MACE 0.3.16 was used with MACE-MPA-0 to calculate distance to the site's neighbours and change in volume per atom. The calculations cover 10 phosphorus-doped crystals. The table below gives the results.

```
crystal  crystal structure                     defect  mean distance to neighbours (Å)  change in volume (%)
Zr5Te4                I4/m  P-doped, cell of 27 atoms                           2.7062                 -0.99
WSi2                P6_222  P-doped, cell of 27 atoms                           2.6230                 -0.14
Si5Sn                 P3m1  P-doped, cell of 24 atoms                           2.4790                 -0.29
ZnCdO2                 R3m  P-doped, cell of 28 atoms                           2.3842                  2.81
Si3Ge                 Fmm2  P-doped, cell of 32 atoms                           2.3500                 -1.16
Al2S3                 P6_1  P-doped, cell of 30 atoms                           2.3340                  0.62
Ti5C2N3               C2/m  P-doped, cell of 30 atoms                           2.3014                  2.85
Ti2CN             I4_1/amd  P-doped, cell of 32 atoms                           2.2943                  3.13
TaSiC2              P6_3mc  P-doped, cell of 32 atoms                           2.2765                  2.87
LaCO                  C2/m  P-doped, cell of 24 atoms                           1.6097                  1.86
```

The distance to the site's neighbours ranges from 1.6097 Å for P-doped LaCO to 2.7062 Å for P-doped Zr5Te4. The change in volume per atom and the distance to the site's neighbours mostly move in opposite directions. Where the change in volume per atom is larger, the distance to the site's neighbours is usually smaller. Compare P-doped WSi2 with P-doped Si3Ge. The change in volume per atom is -0.14 % for P-doped WSi2 and -1.16 % for P-doped Si3Ge, so it is larger for P-doped WSi2. The distance to the site's neighbours is 2.6230 Å for P-doped WSi2 and 2.3500 Å for P-doped Si3Ge, which is larger for P-doped WSi2. Of the crystals in the table, 4 contain carbon. Their mean distance to the site's neighbours is 2.1205 Å. For the rest the mean is 2.4794 Å.